**Volume per atom and minimum direct gap for crystals that contain oxygen**

The table below gives calculated volume per atom and minimum direct gap for 14 crystals that contain oxygen, obtained with optB88-vdW as implemented in SIESTA. Please note that the mean atomic mass is fixed by the formula alone and is not one of the calculated quantities.

| crystal | structure | volume per atom (Å³) | mean atomic mass (u) | minimum direct gap (eV) |
|---|---|---|---|---|
| GeC3O8 | C2 | 9.0 | 19.72 | 3.6 |
| TiO2 | Pbcn | 10.4 | 26.62 | 2.6 |
| SnCO4 | C2 | 10.9 | 32.45 | 1.6 |
| CaZnO2 | I4_1/amd | 12.0 | 34.36 | 2.9 |
| SrAl2SnO6 | R32 | 10.8 | 35.63 | 0.5 |
| KNbO3 | cubic perovskite | 13.0 | 36.00 | 2.1 |
| AgPO3 | R3m | 13.3 | 37.37 | 1.8 |
| SrO2 | I4/mmm | 14.3 | 39.87 | 3.0 |
| Li2NbBiO6 | R3 | 12.2 | 41.18 | 1.1 |
| LaVO4 | I4_1/amd | 15.5 | 42.31 | 2.9 |
| ZrHfSn2O6 | Pmm2 | 14.6 | 60.31 | 2.2 |
| Sn2Pb4P2O13 | Imm2 | 13.1 | 63.63 | 1.2 |
| HfO2 | I4_1/amd | 14.2 | 70.16 | 4.6 |
| SrHf2PbO6 | P4/mmm | 14.3 | 74.78 | 3.1 |

The values of volume per atom span from 9.0 Å³ (GeC3O8) up to 15.5 Å³ (LaVO4). Crystals with a larger volume per atom generally also have a higher mean atomic mass, although the pattern is not without exceptions. One counter-example is SrO2, whose volume per atom of 14.3 Å³ is larger than the 13.1 Å³ of Sn2Pb4P2O13. Even so, its mean atomic mass is lower, at 39.87 u compared with 63.63 u. For KNbO3 and Sn2Pb4P2O13, the volume per atom is much the same, 13.0 Å³ as against 13.1 Å³. The mean atomic mass is not: 36.00 u for KNbO3 and 63.63 u for Sn2Pb4P2O13.